I calculated the density and volume per atom of 14 crystals of space group I4mm with PET-OMat-S, using UPET 0.3.1, and the values are collected in the table below.

```
crystal	density (g/cm³)	volume per atom (Å³)
ZrWSe5	3.845	41.3
HfWSe5	4.403	40.8
Cs2InBiBrCl5	3.573	39.4
TiWSe5	3.900	38.1
CdGe4Te3Se2	5.837	26.8
La4Al12CuAgAu2	5.770	20.8
InCu2AuSn2	9.334	20.1
BaNi2AsP	6.153	19.5
EuNiGe3	7.569	18.8
LaScAlN3	5.221	13.4
Zr2HfCN2	9.027	12.3
SrYCoO4	5.852	12.1
LuScAlN3	6.987	11.4
HfTa2Nb2N5	11.883	11.1
```

As far as I can see, density tends to drop as volume per atom rises in this set. An exception I noticed is InCu2AuSn2: its volume per atom of 20.1 Å³ is above the 12.1 Å³ of SrYCoO4, but its density, 9.334 g/cm³, is higher than the 5.852 g/cm³ I get for SrYCoO4. For InCu2AuSn2 the mean atomic mass is 113 u, against 43 u for SrYCoO4. That is what makes InCu2AuSn2 denser, even with its larger volume per atom.